Films with (11-20) faces, calculated surface energy and mean nearest-neighbour distance

Below are calculated values of the surface energy and mean nearest-neighbour distance for 11 films with (11-20) faces. The method throughout was MACE-MPA-0+D3(BJ), run in MACE 0.3.16.

```json
[
  {"crystal": "MgTe(11-20)", "crystal structure": "wurtzite", "film": "11.4 Å", "surface energy (J/m²)": 0.46, "mean nearest-neighbour distance (Å)": 2.75},
  {"crystal": "GaInSb2(11-20)", "crystal structure": "R3m", "film": "9.1 Å", "surface energy (J/m²)": 0.58, "mean nearest-neighbour distance (Å)": 2.69},
  {"crystal": "InAs(11-20)", "crystal structure": "wurtzite", "film": "8.7 Å", "surface energy (J/m²)": 0.61, "mean nearest-neighbour distance (Å)": 2.64},
  {"crystal": "HgCdSe2(11-20)", "crystal structure": "P3m1", "film": "8.8 Å", "surface energy (J/m²)": 0.33, "mean nearest-neighbour distance (Å)": 2.63},
  {"crystal": "Zn3Cd2Se2S3(11-20)", "crystal structure": "R3m", "film": "4.0 Å", "surface energy (J/m²)": 0.45, "mean nearest-neighbour distance (Å)": 2.34},
  {"crystal": "AlP(11-20)", "crystal structure": "wurtzite", "film": "9.6 Å", "surface energy (J/m²)": 1.05, "mean nearest-neighbour distance (Å)": 2.32},
  {"crystal": "HfC(11-20)", "crystal structure": "P6_3mc", "film": "5.7 Å", "surface energy (J/m²)": 2.38, "mean nearest-neighbour distance (Å)": 2.13},
  {"crystal": "Mg3ZnO4(11-20)", "crystal structure": "R-3m", "film": "4.5 Å", "surface energy (J/m²)": 2.41, "mean nearest-neighbour distance (Å)": 2.06},
  {"crystal": "Al2CO(11-20)", "crystal structure": "P-6m2", "film": "5.2 Å", "surface energy (J/m²)": 1.67, "mean nearest-neighbour distance (Å)": 1.94},
  {"crystal": "Li2TaNbO6(11-20)", "crystal structure": "R-3", "film": "10.4 Å", "surface energy (J/m²)": 1.23, "mean nearest-neighbour distance (Å)": 1.91},
  {"crystal": "GaAlN2(11-20)", "crystal structure": "P3m1", "film": "6.3 Å", "surface energy (J/m²)": 2.20, "mean nearest-neighbour distance (Å)": 1.85}
]
```

For mean nearest-neighbour distance, the extremes are MgTe(11-20) at 2.75 Å and GaAlN2(11-20) at 1.85 Å, the former being the largest and the latter the smallest in the set. Surface energy and mean nearest-neighbour distance broadly run against each other here: a higher surface energy usually comes with a smaller mean nearest-neighbour distance. Compare HfC(11-20) and Li2TaNbO6(11-20). Although HfC(11-20) has the higher surface energy (2.38 J/m², with 1.23 J/m² for Li2TaNbO6(11-20)), its mean nearest-neighbour distance is larger, at 2.13 Å against 1.91 Å.